The table below lists the density, maximum zone-centre phonon frequency without LO shift, minimum optical phonon frequency and formation energy of 7 crystals of space group P3m1, all calculated with PBE+D3(BJ) in Quantum ESPRESSO 7.5.

\begin{tabular}{lrrrr}
\hline
crystal & density (g/cm³) & max. phonon at Γ, no LO shift (cm⁻¹) & min. optical phonon at Γ (cm⁻¹) & formation energy (eV/atom) \\
\hline
Pb2I3Br & 6.026 & 130.0 & 16 & -0.987 \\
Bi2Te2ICl & 6.650 & 176.2 & 20 & -0.570 \\
Cd2AsBr & 5.062 & 196.2 & 26 & -0.312 \\
Sb2Te2ICl & 5.580 & 199.6 & 23 & -0.447 \\
Cd2AsI & 5.316 & 206.3 & 27 & -0.269 \\
SnSeS & 5.292 & 304.1 & 143 & -0.441 \\
Mg2IBr3 & 4.077 & 321.9 & 20 & -1.636 \\
\hline
\end{tabular}

Crystals with a higher maximum zone-centre phonon frequency without LO shift tend to have a lower density, though the trend is not strict. This does not hold for Cd2AsI and Cd2AsBr: the maximum zone-centre phonon frequency without LO shift of Cd2AsI is higher (206.3 cm⁻¹ compared with 196.2 cm⁻¹), but its density is higher, 5.316 g/cm³ against 5.062 g/cm³. The density is highest for Bi2Te2ICl, at 6.650 g/cm³, and lowest for Mg2IBr3, at 4.077 g/cm³.